The table below lists the energy above the bulk, layer spacing and work function of 9 sheets that contain hafnium, calculated with PBE+D3(BJ) in the unnamed code.

<table>
<tr><th>crystal</th><th>form</th><th>energy above the bulk (J/m²)</th><th>layer spacing (Å)</th><th>work function (eV)</th></tr>
<tr><td>ZrHfTaSe6</td><td>2 layers</td><td>0.53</td><td>6.09</td><td>4.962</td></tr>
<tr><td>HfTiSe2S2</td><td>2 layers</td><td>0.49</td><td>5.88</td><td>5.465</td></tr>
<tr><td>Hf3TiSe8</td><td>2 layers</td><td>0.47</td><td>6.05</td><td>5.270</td></tr>
<tr><td>Hf3SnSe2S6</td><td>2 layers</td><td>0.39</td><td>5.92</td><td>6.197</td></tr>
<tr><td>ZrHfTe2Se2</td><td>4 layers</td><td>0.50</td><td>6.43</td><td>4.935</td></tr>
<tr><td>Hf3SnSe8</td><td>2 layers</td><td>0.41</td><td>6.14</td><td>5.713</td></tr>
<tr><td>ZrHf2Nb2S10</td><td>2 layers</td><td>0.50</td><td>5.75</td><td>5.704</td></tr>
<tr><td>HfTe2</td><td>2 layers</td><td>0.53</td><td>6.62</td><td>4.745</td></tr>
<tr><td>HfTaSe4</td><td>4 layers</td><td>0.57</td><td>6.10</td><td>4.819</td></tr>
</table>

The energy above the bulk ranges from 0.39 J/m² for Hf3SnSe2S6 to 0.57 J/m² for HfTaSe4. The table shows a tendency for the work function to be smaller in crystals whose energy above the bulk is higher. One counterexample is ZrHf2Nb2S10, whose energy above the bulk of 0.50 J/m² is higher than that of Hf3TiSe8 (0.47 J/m²). Its work function of 5.704 eV is nevertheless larger than the 5.270 eV found for Hf3TiSe8.